This entry covers 15 crystals of space group P3m1. Their band gaps were calculated with r2SCAN, using GPAW. The crystal structures had been relaxed with PBE before these calculations. Unlike the other columns, the mean atomic mass follows directly from the formula.

```
crystal,mean atomic mass (u),band gap (eV)
NaCuCl2,39,1.30
CsRbHfF6,57,7.96
Ga2SbP,73,0.00
LuAlO3,50,3.01
Ga2AsN,57,0.00
Hg3SeS2,124,0.00
Si5Ge6Pb,65,0.00
Al3SbAs2,59,1.07
B3SbAsP,43,0.66
Al3As2P,44,1.76
NiPtRuSi6,58,0.00
ZrSi5C6,25,1.16
YScO3,36,4.06
Si3Sn,51,0.18
Al8Sb3As3P2,54,0.51
```

Crystals with a larger band gap mostly have a lower mean atomic mass. The tendency has exceptions. CsRbHfF6 and B3SbAsP do not fit the tendency. The band gap is 7.96 eV for CsRbHfF6 and 0.66 eV for B3SbAsP. The mean atomic mass is 57 u for CsRbHfF6 and 43 u for B3SbAsP, so the mean atomic mass of CsRbHfF6 is higher.

These results do not settle whether each crystal can be made. Some are purely theoretical.